## Maximum gap near the Fermi level and defect formation energy for a set of point defects in crystals that contain oxygen

The maximum gap near the Fermi level and defect formation energy given here for 13 point defects in crystals that contain oxygen are calculated values, obtained with rev-vdW-DF2 in VASP.

| crystal | crystal structure | defect | max. gap near the Fermi level (eV) | defect formation energy (eV) |
|---|---|---|---|---|
| MgPbO2 | P4mm | Mg vacancy (site 3 of 3), cell of 23 atoms | 1.3 | 7.1 |
| MgSnO2 | Pm | O vacancy (site 5 of 6), cell of 23 atoms | 1.1 | 5.3 |
| CrBrO | Pmmn | O vacancy, cell of 23 atoms | 0.4 | 4.9 |
| MgPb3O4 | P4mm | O vacancy (2-fold site), cell of 31 atoms | 0.8 | 4.8 |
| BiClO | P4/nmm | O vacancy, cell of 23 atoms | 1.6 | 4.1 |
| Sr2Pb2SO3 | Fmm2 | O vacancy (site 1 of 2), cell of 31 atoms | 0.5 | 3.6 |
| MgO | rock salt | He interstitial, cell of 33 atoms | 4.9 | 3.4 |
| SiGeO4 | P-4m2 | O vacancy (next to 2 Ge), cell of 23 atoms | 1.5 | 3.3 |
| WO2 | P6_3/mmc | O interstitial, cell of 25 atoms | 1.0 | 2.8 |
| Hg2SO4 | P2/c | Hg vacancy, cell of 27 atoms | 1.6 | 2.2 |
| SiO2 | I4/mcm | O vacancy, cell of 23 atoms | 3.8 | 1.7 |
| AgNO2 | Imm2 | Ag vacancy, cell of 31 atoms | 1.1 | 0.8 |
| Zn3GeO4 | R3m | Zn vacancy (3-fold site), cell of 31 atoms | 0.6 | 0.8 |

The largest maximum gap near the Fermi level in the table is found for the He interstitial in MgO (4.9 eV), the smallest for the O vacancy in CrBrO (0.4 eV). The maximum gap near the Fermi level and the defect formation energy vary largely independently of each other in the table.